The following table contains calculated values: the distance to the site's neighbours and change in volume per atom of 7 point defects in crystals that contain gallium, obtained with PET-OMat-S+D3(BJ) in UPET.

```
crystal      crystal structure                      defect  mean distance to neighbours (Å)  change in volume (%)
Al2GaIn2Sb5                 Cm                      25% Hg                           2.7871                 −0.49
GaIn3Se2S2                P3m1                    8.33% Ge                           2.4026                 −0.96
GaAl3N4                  Pm-3m   C-doped, cell of 32 atoms                           2.0406                  1.58
GaCuO2                  Pna2_1                    12.5% Al                           1.7814                 −0.90
SrLi3GaTe4               P-43m  Zn-doped, cell of 36 atoms                           2.6577                 −0.14
Ga5InAs6                  P3m1  Ge-doped, cell of 48 atoms                           2.5048                  0.44
GaInP2                      Cm                    11.1% Hf                           2.5009                  0.03
```

In this table, the change in volume per atom and the distance to the site's neighbours show no clear relation.